Each row of the table is one of 6 crystals of space group Pmmn that contain selenium. The columns give the formation energy, lattice parameter c and lattice parameter b. These are results of PBE+D3(BJ) calculations in VASP.

```
crystal,formation energy (eV/atom),c (Å),b (Å)
Ta2Se5,-0.33,6.0510,15.26
TaMoSe4,-0.73,5.8211,12.57
NbMoSe4,-0.76,5.8100,12.51
TaWSe4,-0.67,5.8078,12.68
NbWSe4,-0.70,5.8008,12.62
WMoSe4,-0.62,5.6826,12.75
```

Rank the crystals by formation energy. The ranking by lattice parameter b is identical. Take the 3 crystals that contain molybdenum. Their lattice parameters b average 12.61 Å. The remaining crystals average 13.52 Å.